Results for crystals of space group C2/m that contain oxygen: density and volume per atom

Calculations with PET-OMat-S in UPET provided the density and volume per atom of the 12 crystals of space group C2/m that contain oxygen collected in the following table. The mean atomic mass requires no calculation of the crystal, since it is fixed by the chemical formula.

| crystal | density (g/cm³) | volume per atom (Å³) | mean atomic mass (u) |
|---|---|---|---|
| VMn3O8 | 4.79 | 9.9 | 29 |
| AgBiO2 | 7.63 | 19.0 | 87 |
| HfNb3O8 | 6.50 | 12.5 | 49 |
| Hf3SiO8 | 8.38 | 11.4 | 58 |
| AlGaCu2O4 | 5.53 | 10.8 | 36 |
| CoNiPd2O4 | 7.48 | 10.9 | 49 |
| HfWO5 | 7.23 | 14.5 | 63 |
| ZrHfO4 | 6.43 | 14.4 | 56 |
| Y2Ti2O7 | 3.87 | 15.1 | 35 |
| HfTa3O8 | 9.64 | 12.2 | 71 |
| HfV3O8 | 5.83 | 10.9 | 38 |
| Hf2In2O7 | 6.79 | 15.5 | 64 |

A higher mean atomic mass is, for the most part, accompanied by a higher density. A counterexample is provided by Hf2In2O7 and Hf3SiO8. With a mean atomic mass of 64 u, Hf2In2O7 exceeds the 58 u of Hf3SiO8 in this respect, yet its density is lower: 6.79 g/cm³, as opposed to 8.38 g/cm³ for Hf3SiO8. The lower density of Hf2In2O7 compared with Hf3SiO8, despite its heavier atoms, follows from its greater volume per atom, 15.5 Å³ as opposed to 11.4 Å³. Density being mean atomic mass over volume per atom, the additional space more than compensates for the greater mass. Among the crystals in the table, 7 contain hafnium. Their mean density is 7.26 g/cm³, compared with 5.86 g/cm³ for the remainder.